A table of formation energy, Poisson's ratio and Grüneisen parameter for crystals of the Cu3Au type

The table below collects the formation energy, Poisson's ratio and Grüneisen parameter for 10 crystals of the Cu3Au type, computed with PBEsol in Quantum ESPRESSO.

```
crystal	formation energy (eV/atom)	Poisson's ratio	Grüneisen parameter at 300 K
SrCa3	0.013	0.2993	1.03
La3Y	0.008	0.2405	0.53
Cu3Au	-0.046	0.3527	2.28
Cu3Pd	-0.097	0.3516	2.12
YIn3	-0.493	0.2918	1.89
LaIn3	-0.526	0.2629	1.86
ZrIr3	-0.739	0.2647	2.22
LaPd3	-0.786	0.3206	2.28
YPd3	-0.863	0.3159	2.14
ScPd3	-0.868	0.3149	2.15
```

Most of the time, the crystal with the higher Poisson's ratio is also the one with the larger Grüneisen parameter. Not every pair fits. With 0.3516, Cu3Pd has a higher Poisson's ratio than ZrIr3 (0.2647), and still its Grüneisen parameter of 2.12 is smaller than that of ZrIr3, 2.22.